### Crystals that contain oxygen: band gaps

The table listed the band gaps of 10 crystals that contain oxygen, calculated with PW91 in GPAW. The crystal structures had been relaxed beforehand with LDA. Mean atomic masses were taken from the composition given by each formula and were not part of the calculated results.

```
crystal	structure	band gap (eV)	mean atomic mass (u)
ZrHfO4	P-4m2	4.294	56
SiSe2O6	P2_1/c	4.260	31
HfO2	fluorite	3.922	70
GeO2	P4_12_12	3.588	35
SiGeO4	P-42_1m	3.291	27
ZrO2	fluorite	3.269	41
Ta2O5	Cm	3.196	63
BaSrHfTiO6	Pmm2	2.619	55
ScAlO3	cubic perovskite	1.497	24
ZnIn2SiO6	I4/m	0.940	42
```

The band gap and the mean atomic mass showed no evident connection among these crystals. For ZrHfO4 the band gap came to 4.294 eV and for SiSe2O6 to 4.260 eV, almost the same, yet the mean atomic mass was 56 u for ZrHfO4 and 31 u for SiSe2O6. The band gap ranged from 0.940 eV for ZnIn2SiO6 to 4.294 eV for ZrHfO4.